The volume per atom and density of 16 crystals of two elements were obtained from PBE calculations performed with VASP and are collected in the table. The column for the mean atomic mass is given by the formula and does not depend on the calculations.

```
crystal              mean atomic mass (u)  volume per atom (Å³)  density (g/cm³)
BeB (WC type)                         9.9                  7.71             2.13
MgC2 (fluorite)                      16.1                 11.05             2.42
Mg2Si3 (R-3c)                        26.6                 23.72             1.86
LaB6 (R-3m)                          29.1                 13.06             3.70
MgS3 (P-6m2)                         30.1                 21.28             2.35
Ge2F3 (R-3m)                         40.5                 16.10             4.17
PtB5 (P-62m)                         41.5                  8.79             7.84
Ti4Ga (Im-3m)                        52.2                 20.01             4.33
KZn3 (P4/mmm)                        58.8                 24.97             3.91
CaZr (P2_13)                         65.7                 28.86             3.78
As2Se (P1)                           76.3                 23.81             5.32
RbBr (P2_1/m)                        82.7                 43.04             3.19
SbSe4 (Cmmm)                         87.5                 30.99             4.69
Ag2Pd (rutile)                      107.4                 24.07             7.41
TlCl (rock salt)                    119.9                 34.78             5.72
TlMo2 (cubic Laves)                 132.1                 18.83            11.65
```

Crystals with a higher density tend to have a higher mean atomic mass as well. PtB5 goes against this: its density is higher than that of RbBr (7.84 g/cm³ against 3.19 g/cm³), yet its mean atomic mass is lower (41.5 u against 82.7 u). Heavier atoms and a lower density are both found for RbBr relative to PtB5. The explanation lies in the room the atoms take up: a volume per atom of 43.04 Å³ is obtained for RbBr, compared with 8.79 Å³ for PtB5. With density given by mean atomic mass over volume per atom, the volume difference determines the order. A mean density of 2.21 g/cm³ is obtained for the 3 crystals that contain magnesium, compared with 5.22 g/cm³ for the rest.

Volumes calculated with PBE are usually slightly larger than measured ones, so the densities come out slightly too low.